# Computed formation energy and minimum direct gap: crystals that contain phosphorus

We calculated the formation energy and minimum direct gap for 7 crystals that contain phosphorus and collected the results in the table below. The method was HSE06, and the program was VASP 6.6.1.

| crystal | structure | formation energy (eV/atom) | minimum direct gap (eV) |
|---|---|---|---|
| Ba2BiPO6 | Fm-3m | -2.20 | 4.5 |
| Zn2InPN4 | I-4 | -0.37 | 3.3 |
| Na3PSe4 | I-43m | -0.86 | 2.2 |
| Al4InSb4P | I-4 | -0.33 | 2.1 |
| B2PN | P-4m2 | -0.34 | 1.3 |
| GaInAsP | Pmm2 | -0.39 | 1.1 |
| Ca2MgPN | P4/mmm | -0.99 | 0.3 |

The highest formation energy in the table belonged to Al4InSb4P, with -0.33 eV/atom, and the lowest to Ba2BiPO6, with -2.20 eV/atom. We also compared the minimum direct gap with the formation energy, but in this table the two showed no clear relation.